The following table summarizes calculated volume per atom and band gap for 9 crystals of space group P6_3/m that contain nitrogen. The calculations employed PBEsol as implemented in VASP.

| crystal | volume per atom (Å³) | band gap (eV) |
|---|---|---|
| FePb3N3 | 18.340 | 0.000 |
| Si3As3N | 20.205 | 0.246 |
| Sr3FeN3 | 18.409 | 0.000 |
| Ca3FeN3 | 15.406 | 0.000 |
| Sr3GaN3 | 18.778 | 0.583 |
| Sr3AlN3 | 18.818 | 0.521 |
| Ba3FeN3 | 21.866 | 0.000 |
| Si3N4 | 10.476 | 4.177 |
| Sr3InN3 | 19.986 | 0.342 |

Of all entries, Ba3FeN3 shows the largest volume per atom, 21.866 Å³, whereas the volume per atom of Si3N4, 10.476 Å³, is the smallest. Within this table, no clear relation between the band gap and the volume per atom is apparent. In the series Ca3FeN3 15.406 Å³, Sr3FeN3 18.409 Å³, Ba3FeN3 21.866 Å³, where a single element is replaced by the next member of its group, the volume per atom increases at every step.